### Computed minimum direct gap, density and mean nearest-neighbour distance for crystals of three elements

The table below lists the minimum direct gap, density and mean nearest-neighbour distance of 17 crystals of three elements, as calculated with LAK in VASP. Unlike the other columns, the mean atomic mass was not calculated but derived from the formula.

| crystal | structure | minimum direct gap (eV) | mean atomic mass (u) | density (g/cm³) | mean nearest-neighbour distance (Å) |
|---|---|---|---|---|---|
| HfSi3O8 | C2/m | 4.296 | 32.56 | 6.05 | 1.810 |
| Mg2Bi2O7 | C2/m | 0.957 | 52.60 | 5.84 | 2.027 |
| Zr3GeO8 | Pmmm | 2.000 | 39.52 | 5.32 | 2.037 |
| Li4BrN | R-3m | 2.637 | 20.28 | 2.44 | 2.115 |
| Sr2TiO4 | I4/mmm | 2.790 | 41.01 | 4.88 | 2.127 |
| InBP2 | R3m | 0.640 | 46.89 | 4.12 | 2.145 |
| MgPbO2 | P4/nmm | 2.215 | 65.88 | 5.77 | 2.169 |
| Sc3InN4 | Pm-3m | 1.340 | 38.21 | 5.27 | 2.292 |
| GaInP2 | P3m1 | 1.282 | 61.62 | 4.29 | 2.446 |
| MgCdS2 | R-3m | 2.408 | 50.21 | 4.27 | 2.665 |
| Mg3Ag2Se4 | P-43m | 1.621 | 67.17 | 4.24 | 2.669 |
| LaClO | P4/nmm | 4.741 | 63.45 | 5.22 | 2.669 |
| MgZnTe2 | P-4m2 | 2.179 | 86.22 | 4.42 | 2.738 |
| ZrPdSn | half-Heusler | 1.431 | 105.45 | 7.79 | 2.798 |
| PbIF | P4/nmm | 2.348 | 117.70 | 6.89 | 2.856 |
| K4CdP2 | R-3m | 1.306 | 47.25 | 2.17 | 2.922 |
| CsPbI3 | Cmcm | 2.898 | 144.16 | 4.97 | 3.412 |

The values of minimum direct gap are bounded by those of LaClO and InBP2, at 4.741 eV and 0.640 eV respectively. The data do not show any evident connection between the minimum direct gap and the density.